The table lists the maximum atomic spin moment and band gap of 9 crystals that contain yttrium, calculated with HSE06 in the unnamed plane-wave code. Structures were not relaxed with the method used here but earlier, with PBEsol.

```json
[
  {"crystal": "GdY3Al4O12", "structure": "Pm", "max. spin moment of an atom (μB)": 6.930, "band gap (eV)": 7.3},
  {"crystal": "GdY3Sc4O12", "structure": "Pm", "max. spin moment of an atom (μB)": 6.923, "band gap (eV)": 6.3},
  {"crystal": "GdLu4Y3O12", "structure": "Pm", "max. spin moment of an atom (μB)": 6.924, "band gap (eV)": 6.1},
  {"crystal": "GdY3Ga4O12", "structure": "Pm", "max. spin moment of an atom (μB)": 6.928, "band gap (eV)": 5.8},
  {"crystal": "Na2CeYSe4", "structure": "C2/m", "max. spin moment of an atom (μB)": 0.988, "band gap (eV)": 2.7},
  {"crystal": "Y2CoNiO6", "structure": "P-6m2", "max. spin moment of an atom (μB)": 1.747, "band gap (eV)": 0.0},
  {"crystal": "Y2MnNiO6", "structure": "P-6m2", "max. spin moment of an atom (μB)": 3.184, "band gap (eV)": 0.0},
  {"crystal": "Y2MnCoO6", "structure": "P-6m2", "max. spin moment of an atom (μB)": 3.235, "band gap (eV)": 0.0},
  {"crystal": "GdYCuO4", "structure": "Cmcm", "max. spin moment of an atom (μB)": 6.854, "band gap (eV)": 0.0}
]
```

On the whole, the band gap is larger where the maximum atomic spin moment is larger. Compare Y2MnCoO6 with Na2CeYSe4. The maximum atomic spin moment of Y2MnCoO6 is larger (3.235 μB against 0.988 μB), while its band gap is smaller (0.0 eV against 2.7 eV). These results say nothing about whether every crystal listed can actually be made. Some are known only on paper.